Below are electron affinity and surface energy of 10 films that contain antimony, calculated with PBE using Quantum ESPRESSO.

```
crystal,crystal structure,film,electron affinity (eV),surface energy (J/m²)
CaMg2Sb2(0001),P-3m1,7.6 Å,2.6,0.51
Ga5Sb4As(100),I-4m2,8.7 Å,4.1,0.45
Al4SbAs3(010),Cm,6.2 Å,5.0,0.67
ZnSb(010),Pbca,7.8 Å,4.3,0.32
GeSnSb2Te5(010),Cm,6.2 Å,3.7,0.08
Al3GaSb3As(11-20),R3m,6.5 Å,4.8,0.54
PbSb2O6(11-20),P-31m,10.8 Å,4.9,0.88
PbSbAsO6(11-20),P312,10.4 Å,4.8,0.70
Na3Sb(0001),P6_3/mmc,19.1 Å,2.4,0.26
Ga2In3Sb2As3(11-20),R3m,8.8 Å,4.0,0.37
```

Where the surface energy is higher, the electron affinity is mostly larger as well. Compare CaMg2Sb2(0001) and ZnSb(010): the surface energy of CaMg2Sb2(0001) is higher (0.51 J/m² against 0.32 J/m²), while its electron affinity is smaller (2.6 eV against 4.3 eV). Mean electron affinity: 4.5 eV for the 5 crystals that contain arsenic, 3.6 eV for the others. Al4SbAs3(010) tops the table in electron affinity with 5.0 eV, while Na3Sb(0001) sits at the bottom with 2.4 eV.